For this exercise, the band gaps of 13 crystals of space group I4_1/amd were calculated with PBEsol, using SIESTA, and collected in the table below. We took the crystal structures as previously relaxed with r2SCAN. Only the mean atomic mass was independent of the calculations, being fixed by the formula of each crystal.

```
crystal  band gap (eV)  mean atomic mass (u)
TiO2              2.05                  26.6
MgCuO2            0.00                  30.0
MgZnO2            1.99                  30.4
ZrSiO4            4.46                  30.6
TiNbN2            0.00                  42.2
ScInN2            1.47                  46.9
SrSi2             0.00                  47.9
SrCu2O2           1.77                  49.3
MoB               0.00                  53.4
YInN2             1.19                  57.9
HfO2              4.33                  70.2
LuInN2            1.02                  79.5
WB                0.00                  97.3
```

In this table, the band gap and the mean atomic mass showed no clear relation to each other.